The table below lists the Grüneisen parameter, transverse speed of sound and entropy at 298 K of 14 crystals of two elements, calculated with PET-OMAD-S in UPET.

```
crystal     structure  Grüneisen parameter at 300 K  transverse speed of sound (km/s)  entropy at 298 K (J/(K·mol of atoms))
PbF2         fluorite                          3.15                              1.55                                  38.22
Ga3Ni2          P-3m1                          2.00                              2.80                                  32.80
OsRe             Pmma                          1.92                              2.93                                  34.11
LiAu3      Cu3Au type                          2.23                              1.63                                  38.61
TiAl3      Cu3Au type                          1.30                              4.12                                  23.80
AlN               R3m                          0.80                              5.97                                  10.34
TaN           WC type                          1.71                              3.62                                  18.60
Na2O     antifluorite                          1.42                              3.51                                  25.52
AlPt            P2_13                          2.19                              2.36                                  31.47
RbI         CsCl type                          1.70                              1.29                                  59.57
CO2          P4_32_12                          1.06                              6.59                                   7.81
YN          rock salt                          1.82                              4.50                                  21.50
TiSi2            Fddd                          1.63                              4.94                                  21.20
AgRh3      Cu3Au type                          2.82                              2.85                                  34.37
```

Crystals with a higher entropy at 298 K mostly have a lower transverse speed of sound. OsRe and AlPt go against this. The entropy at 298 K of OsRe is higher (34.11 J/(K·mol of atoms) against 31.47 J/(K·mol of atoms)), but its transverse speed of sound is higher than that of AlPt (2.93 km/s against 2.36 km/s). The entropy at 298 K ranges from 7.81 J/(K·mol of atoms) for CO2 to 59.57 J/(K·mol of atoms) for RbI. If you separate the 3 crystals that contain nitrogen from the others, the mean entropy at 298 K comes to 16.81 J/(K·mol of atoms) for them and 31.59 J/(K·mol of atoms) for the rest.